This table gives calculated volume per atom, minimum direct gap and effective electron mass for 13 crystals that contain indium. The method is r2SCAN+D3(BJ)-ATM, and the calculations were done in the unnamed plane-wave code. The mean atomic mass comes from the formula alone, not from the calculations.

\begin{tabular}{lrrrrr}
\hline
crystal & structure & volume per atom (Å³) & mean atomic mass (u) & minimum direct gap (eV) & electron mass (mₑ) \\
\hline
GaInTe2 & P6\_3mc & 33.4 & 109.9 & 0.7 & 0.276 \\
In2Au2SeS3 & C2 & 24.8 & 99.8 & 1.8 & 0.513 \\
In4SbP3 & P-43m & 27.6 & 84.2 & 0.4 & 0.044 \\
In2Ag2SeS3 & C2 & 25.1 & 77.6 & 0.7 & 0.115 \\
InS & P6\_3mc & 26.6 & 73.4 & 1.3 & 0.181 \\
GaInS2 & P-6m2 & 24.1 & 62.2 & 1.6 & 0.203 \\
GaInS3 & R32 & 20.0 & 56.1 & 1.2 & 0.102 \\
In2O3 & Pbca & 12.5 & 55.5 & 1.7 & 0.185 \\
ScIn2Cu3O6 & C2/m & 13.3 & 46.8 & 1.4 & 0.622 \\
Sc2AlIn2N5 & R3m & 11.2 & 41.7 & 2.7 & 0.638 \\
Sc3InO6 & R-3 & 11.9 & 34.6 & 4.7 & 0.562 \\
Li2GaInO4 & C2/m & 9.8 & 32.8 & 3.8 & 0.380 \\
Al3InO6 & R-3 & 9.5 & 29.2 & 4.7 & 0.397 \\
\hline
\end{tabular}

As a rule here, the minimum direct gap is larger in crystals whose effective electron mass is larger. Not every crystal fits. ScIn2Cu3O6 has the larger effective electron mass (0.622 mₑ, against 0.380 mₑ for Li2GaInO4) but the smaller minimum direct gap (1.4 eV, against 3.8 eV).